# Crystals that contain vanadium: maximum atomic spin moment, degree of spin polarisation near the Fermi level and density of states near the Fermi level

The numbers below are calculated, not measured. They give maximum atomic spin moment, degree of spin polarisation near the Fermi level and density of states near the Fermi level for 20 crystals that contain vanadium, from r2SCAN runs in the unnamed code. The structures were relaxed first, with PBE+D3(BJ). These calculations used them as they were.

```
crystal    structure  max. spin moment of an atom (μB)  degree of spin polarisation (%)  DOS within 0.2 eV of the Fermi level (states/eV per atom)
ScVTe2Se2      P-6m2                             1.358                             25.0                                                       0.53
ZrVS4          P-6m2                             1.042                             29.0                                                       0.16
NbVSnS6           Cm                             1.248                             31.5                                                       0.28
V2Se3S          P3m1                             0.975                             42.8                                                       0.20
VWSe4          P-6m2                             1.002                             44.3                                                       0.09
VWSeS3          P3m1                             0.865                             51.9                                                       0.10
V2TeSe2S        P3m1                             0.998                             52.5                                                       0.28
VMoS4          P-6m2                             0.851                             53.4                                                       0.14
VSnTe4          P3m1                             1.895                             54.0                                                       0.65
VWS4           P-6m2                             0.850                             58.1                                                       0.14
VWTeS3          P3m1                             0.847                             60.0                                                       0.27
VPtS4           P2/m                             1.212                             64.1                                                       0.43
VSnSe4          P3m1                             1.432                             71.1                                                       0.42
LaVTe2Se2      P-6m2                             2.109                             86.6                                                       0.44
HfVS4           C2/m                             1.127                             88.9                                                       0.33
ScVI6          P-31m                             2.002                             98.1                                                       0.70
ScVCl6         P-31m                             1.708                            100.0                                                       0.68
VS2             Imma                             1.095                            100.0                                                       0.27
ScVBr6         P-31m                             1.821                            100.0                                                       0.67
ScVF6          P-31m                             1.533                            100.0                                                       0.70
```

The density of states near the Fermi level shows no steady trend in the series ScVF6 0.70 states/eV per atom, ScVCl6 0.68 states/eV per atom, ScVBr6 0.67 states/eV per atom, ScVI6 0.70 states/eV per atom, where only one element changes down a group. If you sort by maximum atomic spin moment, the density of states near the Fermi level mostly rises along with it. A larger maximum atomic spin moment tends to mean a higher density of states near the Fermi level. It doesn't hold for every pair. VWSe4 has a maximum atomic spin moment of 1.002 μB and VWTeS3 one of 0.847 μB. Still, the density of states near the Fermi level of VWSe4 (0.09 states/eV per atom) is lower than that of VWTeS3 (0.27 states/eV per atom). Of these crystals, 5 contain scandium. Their mean density of states near the Fermi level is 0.66 states/eV per atom, against 0.28 states/eV per atom for the rest.